## Calculated change in volume per atom, gap between filled and empty levels and maximum atomic spin moment of nitrogen-doped crystals

For 14 nitrogen-doped crystals, the table gives the change in volume per atom, gap between filled and empty levels and maximum atomic spin moment as calculated with PBEsol in VASP.

```json
[
  {"crystal": "TiSiC2", "crystal structure": "P3m1", "defect": "N-doped, cell of 48 atoms", "change in volume (%)": -0.43, "gap between filled and empty levels (eV)": 0.000, "max. spin moment of an atom (μB)": 0.123},
  {"crystal": "ZnO", "crystal structure": "wurtzite", "defect": "N-doped, cell of 36 atoms", "change in volume (%)": -0.13, "gap between filled and empty levels (eV)": 0.000, "max. spin moment of an atom (μB)": 0.235},
  {"crystal": "Nb4Ag2O11", "crystal structure": "R3c", "defect": "N-doped, cell of 34 atoms", "change in volume (%)": 0.67, "gap between filled and empty levels (eV)": 0.186, "max. spin moment of an atom (μB)": 0.265},
  {"crystal": "SiC3", "crystal structure": "R3m", "defect": "N-doped, −0.75% biaxial strain in the (0001) plane, cell of 28 atoms", "change in volume (%)": -0.54, "gap between filled and empty levels (eV)": 0.000, "max. spin moment of an atom (μB)": 0.304},
  {"crystal": "Mg2ZnO3", "crystal structure": "Immm", "defect": "N-doped, cell of 30 atoms", "change in volume (%)": 0.49, "gap between filled and empty levels (eV)": 0.000, "max. spin moment of an atom (μB)": 0.318},
  {"crystal": "MgZnO2", "crystal structure": "R-3m", "defect": "N-doped, −3% biaxial strain in the (0001) plane, cell of 28 atoms", "change in volume (%)": 0.46, "gap between filled and empty levels (eV)": 0.000, "max. spin moment of an atom (μB)": 0.333},
  {"crystal": "TaNbO5", "crystal structure": "Pmc2_1", "defect": "N-doped, cell of 28 atoms", "change in volume (%)": -0.22, "gap between filled and empty levels (eV)": 0.666, "max. spin moment of an atom (μB)": 0.453},
  {"crystal": "ScZnInO4", "crystal structure": "R3m", "defect": "N-doped, cell of 28 atoms", "change in volume (%)": 0.19, "gap between filled and empty levels (eV)": 0.000, "max. spin moment of an atom (μB)": 0.466},
  {"crystal": "LiAlO2", "crystal structure": "R-3m", "defect": "N-doped, −0.75% biaxial strain in the (0001) plane, cell of 28 atoms", "change in volume (%)": -0.31, "gap between filled and empty levels (eV)": 0.432, "max. spin moment of an atom (μB)": 0.466},
  {"crystal": "Al2O3", "crystal structure": "R-3c", "defect": "N-doped, cell of 40 atoms", "change in volume (%)": 0.65, "gap between filled and empty levels (eV)": 0.872, "max. spin moment of an atom (μB)": 0.506},
  {"crystal": "NaLaZr2O6", "crystal structure": "Imm2", "defect": "N-doped, cell of 30 atoms", "change in volume (%)": 0.73, "gap between filled and empty levels (eV)": 0.525, "max. spin moment of an atom (μB)": 0.507},
  {"crystal": "Al2SiO5", "crystal structure": "Pnma", "defect": "N-doped, cell of 32 atoms", "change in volume (%)": 1.05, "gap between filled and empty levels (eV)": 1.074, "max. spin moment of an atom (μB)": 0.516},
  {"crystal": "ZrSi3O8", "crystal structure": "C2", "defect": "N-doped, cell of 24 atoms", "change in volume (%)": 2.23, "gap between filled and empty levels (eV)": 0.580, "max. spin moment of an atom (μB)": 0.531},
  {"crystal": "GeO2", "crystal structure": "Pbcn", "defect": "N-doped, cell of 24 atoms", "change in volume (%)": 0.86, "gap between filled and empty levels (eV)": 1.156, "max. spin moment of an atom (μB)": 0.550}
]
```

Of the crystals in the table, N-doped GeO2 has the largest maximum atomic spin moment, 0.550 μB, and N-doped TiSiC2 the smallest maximum atomic spin moment, 0.123 μB. In most cases, where the gap between filled and empty levels is larger, the maximum atomic spin moment is larger too. The tendency does not hold for N-doped Nb4Ag2O11 and N-doped ScZnInO4. Although N-doped Nb4Ag2O11 has a larger gap between filled and empty levels (0.186 eV, compared with 0.000 eV), its maximum atomic spin moment is smaller: 0.265 μB against 0.466 μB. Likewise, N-doped TaNbO5 has the larger gap between filled and empty levels when compared with N-doped NaLaZr2O6 (0.666 eV against 0.525 eV), but the maximum atomic spin moment of N-doped TaNbO5, 0.453 μB, is smaller than that of N-doped NaLaZr2O6, 0.507 μB. The mean maximum atomic spin moment is 0.496 μB for the 3 crystals that contain aluminium and 0.371 μB for the others.